In the table, 12 crystals of three elements are given with their formation energy and minimum direct gap, which were obtained from LDA calculations in CP2K.

```
crystal,structure,formation energy (eV/atom),minimum direct gap (eV)
GaNO4,I-4,-0.9291,5.039
ScAsO4,I4_1/amd,-2.4902,3.866
BiClO,P4/nmm,-1.3841,2.678
Al3AsP2,P3m1,-0.5847,2.412
Mg3Te2Se,Imm2,-0.9279,1.960
TiSnO4,Cmmm,-2.6102,1.659
HgAl2Se4,I-4,-0.7038,1.539
ScB2N3,P6_3/mcm,-1.2512,1.277
Zn4Te3S,Cm,-0.4965,0.600
Sb6C5O5,Cm,0.3264,0.448
B4PN3,P-6m2,-0.4680,0.345
AlGa5Sb6,Pm,-0.1567,0.277
```

- The formation energy of Sb6C5O5, 0.3264 eV/atom, is the highest value in the table. At the other end, −2.6102 eV/atom is obtained for TiSnO4.
- In general, the formation energy is lower where the minimum direct gap is larger.
- An exception is found for GaNO4 and TiSnO4: the minimum direct gap of GaNO4 is larger (5.039 eV against 1.659 eV), yet its formation energy is higher (−0.9291 eV/atom against −2.6102 eV/atom).
- The mean formation energy is −1.4174 eV/atom for the 5 crystals that contain oxygen and −0.6555 eV/atom for all others.